**Values of bulk modulus, elastic constant C44 and minimum optical phonon frequency across crystals that contain lead**

The table below holds the bulk modulus, elastic constant C44 and minimum optical phonon frequency of 10 crystals that contain lead, obtained from SevenNet-l3i5 calculations performed in SevenNet.

| crystal | structure | bulk modulus (GPa) | C44 (GPa) | min. optical phonon at Γ (cm⁻¹) |
|---|---|---|---|---|
| TiVPb2O6 | P4/mmm | 163 | 78.5 | -190 |
| TiSnPb2O6 | Fm-3m | 161 | 62.2 | -108 |
| ZnRePb2O6 | Fm-3m | 130 | 47.2 | -123 |
| CdFeIrPb | P4mm | 127 | 18.6 | 75 |
| LaRu3Pb2 | P6/mmm | 127 | 34.5 | -113 |
| SnPbSeO2 | P4/mmm | 81 | 17.4 | -157 |
| Ti2SnPbO6 | R-3 | 79 | 18.9 | -49 |
| Si6SnPb | P-42m | 56 | 28.6 | 65 |
| SnPb2TeSe2 | P-3m1 | 43 | 34.6 | 27 |
| Na2PbO2 | I4/mmm | 30 | 11.1 | -101 |

With 163 GPa, TiVPb2O6 shows the highest bulk modulus. Na2PbO2 shows the lowest, with 30 GPa. A higher elastic constant C44 mostly goes with a higher bulk modulus. SnPb2TeSe2 departs from this trend: its elastic constant C44 of 34.6 GPa exceeds the 18.6 GPa of CdFeIrPb, yet its bulk modulus of 43 GPa is lower than the 127 GPa of CdFeIrPb. Although LaRu3Pb2 and SnPb2TeSe2 share almost the same elastic constant C44 (34.5 GPa, 34.6 GPa), their bulk moduli differ clearly, at 127 GPa and 43 GPa.

Negative entries in the phonon table denote imaginary frequencies, which indicate that the structure is not stable in this form.